Here are 7 crystals that contain copper with their elastic constant C12, elastic constant C33 and minimum optical phonon frequency. None of these numbers were measured. They come from PET-OMat-S calculations run in UPET 0.3.1.

| crystal | structure | C12 (GPa) | C33 (GPa) | min. optical phonon at Γ (cm⁻¹) |
|---|---|---|---|---|
| Zn5NiCu4 | P4/mmm | 74 | 129.0 | 55.31 |
| MnCuGe2O6 | R3 | 155 | 215.2 | 87.22 |
| Zn5CuTe6 | P3m1 | 37 | 88.6 | 20.96 |
| Co2NiCu4Ir | P4/mmm | 179 | 182.7 | 89.45 |
| Cu3Ir | I4/mmm | 168 | 208.9 | 138.18 |
| Co3Cu | P-6m2 | 139 | 312.9 | 87.94 |
| LaCu3Sn2 | P6/mmm | 59 | 136.4 | -51.59 |

There is a clear trend. A higher minimum optical phonon frequency tends to come with a higher elastic constant C12. A few crystals may break it. Zn5CuTe6 and LaCu3Sn2 go against the trend. The minimum optical phonon frequency is 20.96 cm⁻¹ for Zn5CuTe6 and -51.59 cm⁻¹ for LaCu3Sn2. But the elastic constant C12 is 37 GPa for Zn5CuTe6 and 59 GPa for LaCu3Sn2, so it is lower for Zn5CuTe6. At the top for minimum optical phonon frequency stands Cu3Ir, with 138.18 cm⁻¹. At the bottom stands LaCu3Sn2, with -51.59 cm⁻¹. The table lists phonon frequencies. Negative values are a common way to write imaginary frequencies. Where they appear, the structure is unstable in this form.